**Table of band gaps for crystals that contain fluorine**

The band gaps were calculated for 8 crystals that contain fluorine. The method is PBE. The program is FLEUR. All structures had been relaxed with PBEsol first. That is a different method from the one used here. The mean atomic mass is not a calculated result. It follows from the formula.

```
crystal           structure  band gap (eV)  mean atomic mass (u)
CaMg3F8               Pm-3m           6.37                    22
Li2ZrF6               P-31m           6.88                    24
MgAgF3     cubic perovskite           2.08                    38
CsTiTlF6               P3m1           4.11                    55
AlInF6                  R-3           5.34                    32
ScZn2Se3F             P-6m2           0.99                    62
Na3Ag2F5               R-3m           1.62                    38
CsSnF3     cubic perovskite           1.44                    62
```

The largest value of the band gap is 6.88 eV, for Li2ZrF6. The smallest is 0.99 eV, for ScZn2Se3F. The mean atomic mass and the band gap tend to move in opposite directions. A higher mean atomic mass mostly goes with a smaller band gap. The tendency does not hold for CsTiTlF6 and Na3Ag2F5. The mean atomic mass of CsTiTlF6 is higher (55 u, against 38 u for Na3Ag2F5). Its band gap is larger (4.11 eV, against 1.62 eV).

PBE usually gives band gaps smaller than those measured.